**A comparison of volume per atom and density among crystals of space group P-3m1**

The table below lists the volume per atom and density of 9 crystals of space group P-3m1, calculated with r2SCAN in VASP. Unlike the other columns, the mean atomic mass comes from the formula alone, not from the calculations.

```
crystal    volume per atom (Å³)  mean atomic mass (u)  density (g/cm³)
MgBe2N2                    7.58                    14            3.084
Al7InN8                    9.02                    26            4.782
Nb2RuN3                   10.36                    55            8.790
MgHfIn2O6                 12.62                    53            6.952
K3NaCr2O8                 15.70                    27            2.813
KIrS2                     20.40                    74            6.013
W2MoS9                    25.34                    63            4.107
Y2GaInSe6                 29.18                    84            4.759
Cs3Sb2I9                  47.35                   127            4.470
```

The largest volume per atom in the table, 47.35 Å³, is found for Cs3Sb2I9. At the other end, MgBe2N2 has the smallest volume per atom, 7.58 Å³. In this set, a higher mean atomic mass generally comes with a larger volume per atom, although the relation is not strict. The trend has exceptions. Nb2RuN3 has a higher mean atomic mass than K3NaCr2O8 (55 u against 27 u), yet its volume per atom, 10.36 Å³, is smaller than that of K3NaCr2O8, 15.70 Å³. Averaged over the 3 crystals that contain nitrogen, the volume per atom is 8.99 Å³. For the remaining crystals the mean is 25.10 Å³.